Minimum optical phonon frequency and bulk modulus of crystals of space group Pm: calculated values

The following table presents the minimum optical phonon frequency and bulk modulus of 9 crystals of space group Pm, as calculated with PET-OMat-S+D3(BJ) using UPET.

| crystal | min. optical phonon at Γ (cm⁻¹) | bulk modulus (GPa) |
|---|---|---|
| SiGeSnN4 | 75.8 | 122.0 |
| Al2AsP | 65.5 | 80.7 |
| TaReS4 | 127.2 | 64.7 |
| Al2InBSb4 | 40.0 | 57.2 |
| Al3Ga5Sb6As2 | 34.6 | 54.5 |
| W4Te3Se5 | 20.6 | 51.4 |
| Mn2Cd4Te3Se3 | 22.5 | 44.4 |
| Mg3Cd3Te4S2 | 22.2 | 42.3 |
| HfSn3Se5S3 | 22.8 | 33.7 |

In general, the minimum optical phonon frequency tends to be higher where the bulk modulus is higher. W4Te3Se5 and HfSn3Se5S3 do not follow the tendency. The bulk modulus is 51.4 GPa for W4Te3Se5 and 33.7 GPa for HfSn3Se5S3, so higher for W4Te3Se5, while the minimum optical phonon frequency of W4Te3Se5 (20.6 cm⁻¹) is lower than that of HfSn3Se5S3 (22.8 cm⁻¹). Taken as a group, the 3 crystals that contain selenium reach a mean bulk modulus of 43.2 GPa. The mean for the rest of the table is 70.2 GPa.